**Crystals that contain vanadium: degree of spin polarisation near the Fermi level, density of states near the Fermi level and maximum atomic spin moment**

I calculated the degree of spin polarisation near the Fermi level, density of states near the Fermi level and maximum atomic spin moment of 6 crystals that contain vanadium with LDA in Quantum ESPRESSO 7.5, and the table below lists the results. I used structures relaxed with r2SCAN as input for these calculations. Unlike the other columns, the mean atomic mass needs no calculation, since the formula fixes it.

```
crystal    structure  degree of spin polarisation (%)  DOS within 0.2 eV of the Fermi level (states/eV per atom)  max. spin moment of an atom (μB)  mean atomic mass (u)
VPb2O4        I4/mmm                               85                                                        0.3                               0.6                  75.6
Ca2VO4        I4/mmm                               72                                                        0.3                               0.5                  27.9
BaSrHfVO6      F-43m                               83                                                        0.4                               0.7                  55.0
BaSrZrVO6      F-43m                               66                                                        0.4                               0.7                  46.3
V3MoO6            R3                               66                                                        0.6                               1.0                  34.5
ZrVN2         P4/mmm                               30                                                        0.8                               0.6                  42.5
```

There is a tendency for the degree of spin polarisation near the Fermi level to be lower in crystals whose density of states near the Fermi level is higher, but it does not hold for every pair. BaSrHfVO6 does not fit this: its density of states near the Fermi level is higher than that of Ca2VO4 (0.4 states/eV per atom against 0.3 states/eV per atom), yet its degree of spin polarisation near the Fermi level is higher (83 % against 72 %). The highest degree of spin polarisation near the Fermi level here belongs to VPb2O4, at 85 %. At the other end is ZrVN2, with 30 %.